Crystals that contain potassium: mean nearest-neighbour distance, band gap and formation energy

For this part of the report, 6 crystals that contain potassium were calculated with revPBE+D3(BJ) in CP2K, and their mean nearest-neighbour distance, band gap and formation energy are given in the table. The column with the mean atomic mass was added from the formulas and was not an output of the calculations.

```json
[
  {"crystal": "K5LiSe3 (P-62m)", "mean nearest-neighbour distance (Å)": 2.9149, "band gap (eV)": 1.6, "formation energy (eV/atom)": -1.04, "mean atomic mass (u)": 48.8},
  {"crystal": "K3BrCl2 (P-6m2)", "mean nearest-neighbour distance (Å)": 3.2029, "band gap (eV)": 4.6, "formation energy (eV/atom)": -2.10, "mean atomic mass (u)": 44.7},
  {"crystal": "KPbBr3 (cubic perovskite)", "mean nearest-neighbour distance (Å)": 3.1969, "band gap (eV)": 1.5, "formation energy (eV/atom)": -1.42, "mean atomic mass (u)": 97.2},
  {"crystal": "K4ZnAsP (R3m)", "mean nearest-neighbour distance (Å)": 2.8589, "band gap (eV)": 1.1, "formation energy (eV/atom)": -0.38, "mean atomic mass (u)": 46.8},
  {"crystal": "RbKO (P4/nmm)", "mean nearest-neighbour distance (Å)": 2.5888, "band gap (eV)": 1.5, "formation energy (eV/atom)": -0.97, "mean atomic mass (u)": 46.9},
  {"crystal": "K5NaSe3 (P-62m)", "mean nearest-neighbour distance (Å)": 3.0694, "band gap (eV)": 1.3, "formation energy (eV/atom)": -0.97, "mean atomic mass (u)": 50.6}
]
```

K3BrCl2 came out with the largest band gap, 4.6 eV, and K4ZnAsP with the smallest band gap, 1.1 eV. Crystals with a larger band gap tended to have a lower formation energy. The trend was broken by K5LiSe3 and KPbBr3: although the band gap of K5LiSe3 (1.6 eV) was larger than that of KPbBr3 (1.5 eV), its formation energy (-1.04 eV/atom) was higher than that of KPbBr3 (-1.42 eV/atom).